### Band gaps of crystals of space group P3m1

The table below lists band gaps for 9 crystals of space group P3m1. These are calculated values, obtained with r2SCAN+D3(BJ) using GPAW 26.7.0. For the structures themselves, a relaxation with PBEsol was done first, and these calculations start from it. Keep in mind that the average atomic mass is simply worked out from the formula and involves no calculation of the crystal.

```
crystal,mean atomic mass (u),band gap (eV)
Ga2InSb2As,95,0.0
Zn3HgTe2SeS,95,0.0
Cd2HgSeS2,95,0.6
Ga2SbAs,84,0.0
ZnCdSeS,72,1.2
MgZnCd2S4,55,2.1
Al2GaAs2P,51,1.6
MgZnCdS3,50,2.3
BaAlSiH,48,0.9
```

If you compare band gaps and mean atomic masses, the crystals with the larger band gaps mostly have the lower mean atomic masses. An example that does not fit is MgZnCd2S4 against BaAlSiH: 2.1 eV against 0.9 eV in band gap, but 55 u against 48 u in mean atomic mass, so the mean atomic mass of MgZnCd2S4 is higher. Among the crystals, 4 contain cadmium. Their average band gap is 1.6 eV, against 0.5 eV for the rest of the table.